## The distance to the site's neighbours and change in volume per atom of zinc-doped crystals

The 14 zinc-doped crystals in the table below are compared by their distance to the site's neighbours and change in volume per atom. Every entry is a calculated value, obtained with Stillinger-Weber as implemented in LAMMPS.

| crystal | crystal structure | defect | mean distance to neighbours (Å) | change in volume (%) |
|---|---|---|---|---|
| Cd2HgTe2Se | P3m1 | Zn-doped, cell of 24 atoms | 2.62 | −1.505 |
| Cd2HgTe3 | Pm | Zn-doped, cell of 24 atoms | 2.68 | −1.467 |
| Cd3HgS4 | P-43m | Zn-doped, cell of 32 atoms | 2.40 | −1.418 |
| Cd2TeSe | R3m | Zn-doped, cell of 28 atoms | 2.60 | −1.371 |
| CdHgSeS | R3m | Zn-doped, cell of 28 atoms | 2.45 | −1.337 |
| CdHgS2 | P-4m2 | Zn-doped, cell of 32 atoms | 2.39 | −1.304 |
| Cd4Se3S | R3m | Zn-doped, cell of 32 atoms | 2.46 | −1.302 |
| Cd2HgS3 | P3m1 | Zn-doped, cell of 36 atoms | 2.39 | −1.282 |
| CdS | wurtzite | Zn-doped, cell of 36 atoms | 2.40 | −1.171 |
| CdHg2Te3 | Imm2 | Zn-doped, cell of 30 atoms | 2.67 | −1.157 |
| Cd6SeS5 | Cm | Zn-doped, cell of 36 atoms | 2.43 | −1.114 |
| HgTe | zinc blende | Zn-doped, cell of 32 atoms | 2.67 | −1.057 |
| CdSe | wurtzite | Zn-doped, cell of 36 atoms | 2.50 | −1.055 |
| HgCdTe2 | Cm | Zn-doped, cell of 36 atoms | 2.68 | −0.988 |

Of all the entries, Zn-doped HgCdTe2 shows the largest change in volume per atom and Zn-doped Cd2HgTe2Se the smallest: −0.988 % against −1.505 %. In this table, the change in volume per atom and the distance to the site's neighbours show no clear relation to each other.